Table of lattice parameter a and density, crystals of space group P4/nmm that contain antimony

Calculated lattice parameter a and density for 6 crystals of space group P4/nmm that contain antimony follow. Method: CHGNet 0.3.0, program: the chgnet package.

| crystal | a (Å) | density (g/cm³) |
|---|---|---|
| GdCuSb2 | 4.343 | 8.3 |
| SrCu2Sb2 | 4.704 | 6.7 |
| BaCoSbF | 4.393 | 6.1 |
| BaCdSbF | 4.571 | 6.0 |
| BaMnSbF | 4.542 | 5.3 |
| NaMnSb | 4.378 | 4.6 |

Lattice parameter a is largest for SrCu2Sb2, at 4.704 Å, and smallest for GdCuSb2, at 4.343 Å. No clear link between lattice parameter a and density appears in these data.

Not all of these crystals are known to be makeable. Some are purely hypothetical, and these calculations cannot tell which can be made.